# The bulk modulus and Young's modulus of crystals of two elements from calculation

The table lists the calculated bulk modulus and Young's modulus of 14 crystals of two elements, obtained with MACE-MPA-0 in MACE. The mean atomic mass is not computed but derived from the chemical formula.

```
crystal	mean atomic mass (u)	bulk modulus (GPa)	Young's modulus (GPa)
NbRu (P4/mmm)	96.99	203.21	160
NbNi3 (Cu3Au type)	67.25	199.20	200
ZrO2 (Pbca)	41.07	161.04	163
Ge4Pb (I-4m2)	99.54	49.38	56
CuAu7 (Fm-3m)	180.29	132.81	63
V2O3 (R-3c)	29.98	189.61	167
Mg7Ti (Fm-3m)	27.25	42.17	47
CoCu (I4_1/amd)	61.24	159.98	187
FeAu7 (Fm-3m)	179.33	124.48	57
Ge5C3 (P-43m)	49.90	177.66	162
CoTc3 (Cu3Au type)	87.48	303.64	339
AlPd (CsCl type)	66.70	149.93	113
FeCo4 (I4/mmm)	58.32	160.60	185
KH (rock salt)	20.05	20.94	30
```

Where the bulk modulus is higher, the Young's modulus is mostly higher as well. NbRu runs against this tendency: its bulk modulus is higher than that of CoCu (203.21 GPa vs. 159.98 GPa), but its Young's modulus is lower (160 GPa vs. 187 GPa). Of all entries, CoTc3 has the highest bulk modulus and KH the lowest bulk modulus, with 303.64 GPa and 20.94 GPa. For the 3 crystals that contain cobalt, the mean bulk modulus is 208.07 GPa, compared with 131.86 GPa for the rest.